### Crystals of space group I4/mmm compared by maximum zone-centre phonon frequency without LO shift, elastic constant C11, lattice parameter a and elastic constant C12

This table gives calculated maximum zone-centre phonon frequency without LO shift, elastic constant C11, lattice parameter a and elastic constant C12 of 6 crystals of space group I4/mmm. The calculations were done with AM05 in SIESTA 5.4.2.

| crystal | max. phonon at Γ, no LO shift (cm⁻¹) | C11 (GPa) | a (Å) | C12 (GPa) |
|---|---|---|---|---|
| Sc2SeO2 | 599.3 | 236.96 | 3.59 | 59.1 |
| Cu2PbS2 | 297.3 | 130.52 | 3.71 | 50.5 |
| Li2SiN2 | 1229.6 | 52.50 | 3.75 | 22.9 |
| SrCu2S2 | 308.8 | 149.72 | 3.76 | 30.5 |
| Li2GeN2 | 923.6 | 58.10 | 3.81 | 17.7 |
| Sn5Te4S | 177.9 | 82.92 | 4.42 | 55.3 |

In general, the elastic constant C12 increases with the elastic constant C11, though not in every case. SrCu2S2 and Sn5Te4S go against this. SrCu2S2 has the higher elastic constant C11 (149.72 GPa against 82.92 GPa), yet its elastic constant C12, 30.5 GPa, is lower than that of Sn5Te4S, 55.3 GPa. Sc2SeO2 and Li2SiN2 mark the two ends of the range in elastic constant C11, with 236.96 GPa and 52.50 GPa.